Volume per atom and minimum direct gap of crystals that contain titanium

Calculated values of volume per atom and minimum direct gap are given for 7 crystals that contain titanium. The calculations used WC in SIESTA.

| crystal | structure | volume per atom (Å³) | minimum direct gap (eV) |
|---|---|---|---|
| TiO2 | P4_2/nmc | 9.690 | 2.4 |
| ZrTiGe2O8 | Immm | 10.717 | 1.2 |
| BaSrTi2O6 | P4mm | 12.305 | 2.2 |
| HfTiO4 | I-4m2 | 12.626 | 2.5 |
| Ba2ZrTiO6 | Fm-3m | 13.593 | 2.3 |
| Zr2TiPb3O9 | Cmmm | 13.673 | 2.5 |
| TiO2 | P3_121 | 19.472 | 3.5 |

As a tendency, a larger volume per atom goes with a larger minimum direct gap. For BaSrTi2O6 and TiO2 (P4_2/nmc) the order is different: BaSrTi2O6 has the larger volume per atom (12.305 Å³ versus 9.690 Å³), while its minimum direct gap (2.2 eV) is smaller than that of TiO2 (P4_2/nmc) (2.4 eV). Averaged over the 3 crystals that contain zirconium, the minimum direct gap is 2.0 eV. The remaining crystals average 2.6 eV.